Here are 12 silicon-doped crystals that contain phosphorus. The columns show density of states near the Fermi level and distance to the site's neighbours. These are calculated values. The method is r2SCAN, and the program is VASP.

```
crystal       crystal structure                      defect  DOS within 0.4 eV of the Fermi level (states/eV per atom)  mean distance to neighbours (Å)
Ga3PN2                     P3m1  Si-doped, cell of 36 atoms                                                       0.10                            1.764
Al3Ga3As2PN3               P31m  Si-doped, cell of 36 atoms                                                       0.11                            1.779
B3PN2                      P3m1  Si-doped, cell of 24 atoms                                                       0.06                            1.899
GaBAsP                      R3m  Si-doped, cell of 28 atoms                                                       0.11                            2.208
CaCuP                  P6_3/mmc  Si-doped, cell of 24 atoms                                                       0.13                            2.322
SrCuP                  P6_3/mmc  Si-doped, cell of 24 atoms                                                       0.14                            2.371
InB2As2P                   P3m1  Si-doped, cell of 24 atoms                                                       0.19                            2.381
Ga2SbP                     P3m1  Si-doped, cell of 36 atoms                                                       0.15                            2.444
GaIn2BiP2                  P3m1  Si-doped, cell of 24 atoms                                                       0.10                            2.459
Al2In2Sb3P                  R3m  Si-doped, cell of 32 atoms                                                       0.14                            2.555
In3AsP2                   P-3m1  Si-doped, cell of 24 atoms                                                       0.44                            2.801
Mg4PbAs2P2               P4/mmm  Si-doped, cell of 36 atoms                                                       0.43                            3.146
```

The top value of the density of states near the Fermi level belongs to Si-doped In3AsP2: 0.44 states/eV per atom. The bottom value belongs to Si-doped B3PN2: 0.06 states/eV per atom. A higher density of states near the Fermi level mostly goes with a larger distance to the site's neighbours. The link is not strict. Si-doped CaCuP and Si-doped GaIn2BiP2 break this trend. Si-doped CaCuP has the higher density of states near the Fermi level of the two, 0.13 states/eV per atom against 0.10 states/eV per atom. Yet its distance to the site's neighbours is smaller: 2.322 Å against 2.459 Å. Si-doped InB2As2P and Si-doped Al2In2Sb3P break the tendency too. Si-doped InB2As2P has the higher density of states near the Fermi level, with 0.19 states/eV per atom against 0.14 states/eV per atom. Yet its distance to the site's neighbours is smaller. It is 2.381 Å, against 2.555 Å for Si-doped Al2In2Sb3P. Split the table into two groups. The 5 crystals that contain arsenic have a mean density of states near the Fermi level of 0.26 states/eV per atom. The rest average 0.12 states/eV per atom.